### Distance to the site's neighbours and change in volume per atom of point defects in crystals that contain cadmium

The following table contains calculated distance to the site's neighbours and change in volume per atom for 9 point defects in crystals that contain cadmium. All calculations used WC and were run in SIESTA.

| crystal | crystal structure | defect | mean distance to neighbours (Å) | change in volume (%) |
|---|---|---|---|---|
| Li6Tl5Cd | P3m1 | 4.17% Al | 2.96 | 0.4 |
| HgCdTe2 | R3m | 14.3% In | 2.89 | 1.1 |
| Cd2HgTe3 | P3m1 | 12.5% Ga | 2.77 | 0.3 |
| Li2CdAu | Heusler | 12.5% Hg | 2.75 | 0.7 |
| CdTe | wurtzite | 5.56% Al | 2.71 | 0.2 |
| CdHg4S5 | Imm2 | 10% As | 2.57 | 0.7 |
| Cd5Te4S | R3m | As-doped, cell of 30 atoms | 2.57 | -1.6 |
| ZnCd4Se5 | I-4m2 | 10% P | 2.50 | -1.5 |
| ZnCdO2 | R3m | F-doped, cell of 28 atoms | 2.26 | 0.8 |

The values of distance to the site's neighbours span the interval between 2.26 Å, for F-doped ZnCdO2, and 2.96 Å, for Li6Tl5Cd with 4.17% Al. We find no consistent trend linking the distance to the site's neighbours to the change in volume per atom among the entries listed.